Crystals that contain cadmium compared by minimum direct gaps

Calculations with PBE, run in GPAW 26.7.0, supplied the minimum direct gaps of the 14 crystals that contain cadmium collected in the table below. These calculations started from structures already relaxed with PBEsol. The mean atomic mass does not come from the calculations at all but simply from the composition in the formula. These calculations say nothing about whether each crystal can be made in practice, and a few of them have so far existed only on paper.

```
crystal      structure  minimum direct gap (eV)  mean atomic mass (u)
Cs6ZnCdCl10      I-42m                    3.943                    74
MgZnCd2F8         Immm                    3.616                    39
KYCd2Cl8            Cm                    3.261                    53
Mg2CdO3           C2/m                    2.387                    35
MgBeCdS3          P3m1                    2.138                    40
Sr2CdTeO6         C2/m                    1.876                    51
CdPbTe2O6           Pm                    1.781                    67
MgCd5S6           P3m1                    1.397                    65
Zn2CdSnO4           Pm                    1.282                    53
ZnCd6S7             Cm                    1.238                    69
BaSrCdO3          Imm2                    0.876                    64
CdSe2             Pa-3                    0.820                    90
Cd2TeSe          P-4m2                    0.516                   108
Cd6Te3SeS2        P31m                    0.161                   100
```

There is a general trend linking the two properties. Crystals whose mean atomic mass is higher mostly have a minimum direct gap that is smaller. The comparison between Cs6ZnCdCl10 and Zn2CdSnO4 breaks the pattern. The mean atomic mass is 74 u for Cs6ZnCdCl10 and 53 u for Zn2CdSnO4, but the minimum direct gap of Cs6ZnCdCl10, 3.943 eV, is larger than the 1.282 eV found for Zn2CdSnO4. A mean minimum direct gap of 0.499 eV for the 3 crystals that contain selenium stands against 2.163 eV for all the others. At one end of the range stands Cs6ZnCdCl10, whose minimum direct gap of 3.943 eV is the largest here. At the other end is Cd6Te3SeS2, with 0.161 eV.